**Results for films that contain oxygen: ionisation energy, electron affinity and band gap**

The table lists the ionisation energy, electron affinity and band gap of 10 films that contain oxygen. I calculated all values with optB88-vdW in SIESTA. The geometries come from a prior relaxation carried out with PBE.

\begin{tabular}{lrrrrr}
\hline
crystal & crystal structure & film & ionisation energy (eV) & electron affinity (eV) & band gap (eV) \\
\hline
AlCuO2(11-20) & P6\_3/mmc & 4.3 Å & 5.046 & 3.6 & 1.43 \\
HfO2(100) & P4\_2/nmc & 9.0 Å & 5.226 & 2.1 & 3.12 \\
MgZnO2(010) & Cm & 6.6 Å & 5.743 & 3.5 & 2.26 \\
BaWO4(001) & I4\_1/a & 6.5 Å & 6.709 & 2.2 & 4.54 \\
LiNbO3(10-11) & – & 9 Å, O at the surface & 7.373 & 3.8 & 3.56 \\
ZrGeO4(001) & I4\_1/a & 8.0 Å & 7.556 & 4.0 & 3.51 \\
ZnSnO3(001) & C2/m & 18.0 Å & 7.709 & 6.6 & 1.16 \\
SiGeO4(100) & Cmmm & 9.2 Å & 7.948 & 5.9 & 2.09 \\
SiO2(110) & I-4 & 6.3 Å & 8.325 & 4.8 & 3.49 \\
HfTiO4(001) & C2/m & 6.5 Å & 8.531 & 4.7 & 3.80 \\
\hline
\end{tabular}

The ionisation energy and the electron affinity tend to move together in this set: crystals with a higher ionisation energy usually have a larger electron affinity. An exception to this is HfTiO4(001). Its ionisation energy (8.531 eV) is higher than that of ZnSnO3(001) (7.709 eV), yet its electron affinity (4.7 eV) is smaller than the 6.6 eV of ZnSnO3(001). Another exception concerns BaWO4(001) and AlCuO2(11-20): BaWO4(001) has the higher ionisation energy (6.709 eV against 5.046 eV), yet its electron affinity of 2.2 eV is smaller than the 3.6 eV of AlCuO2(11-20). The largest electron affinity in the table belongs to ZnSnO3(001) (6.6 eV), the smallest to HfO2(100) (2.1 eV).